## Change in volume per atom, substitution energy and gap between filled and empty levels across point defects in crystals that contain nitrogen

The table lists 8 point defects in crystals that contain nitrogen with their change in volume per atom, substitution energy and gap between filled and empty levels. I calculated all values with HSE06 in the unnamed code.

| crystal | crystal structure | defect | change in volume (%) | substitution energy (eV) | gap between filled and empty levels (eV) |
|---|---|---|---|---|---|
| CN | Pnnm | Se-doped, cell of 64 atoms | 3.4 | 9.5 | 2.366 |
| TaNO | C2/m | Na-doped, cell of 48 atoms | 3.7 | 7.2 | 2.451 |
| Si2N2O | Cmc2_1 | Mn-doped, cell of 40 atoms | 0.8 | 4.9 | 2.312 |
| SiN2 | Pa-3 | Co-doped, cell of 48 atoms | 0.4 | 3.3 | 2.004 |
| CuCSN | R3m | Sb-doped, cell of 32 atoms | 3.3 | 2.1 | 0.000 |
| YN | rock salt | La-doped, cell of 54 atoms | 1.0 | 1.5 | 1.078 |
| GaN | wurtzite | V-doped, cell of 48 atoms | 0.3 | −0.7 | 2.281 |
| Ba3ZnN2O | P4/mmm | P-doped, cell of 28 atoms | 4.3 | −0.8 | 1.638 |

There is no evident trend connecting the change in volume per atom with the substitution energy in these data. The largest change in volume per atom in the table belongs to P-doped Ba3ZnN2O, at 4.3 %, and the smallest to V-doped GaN, at 0.3 %.

I treat the defects as neutral, with energies for exchange of atoms with the pure elements.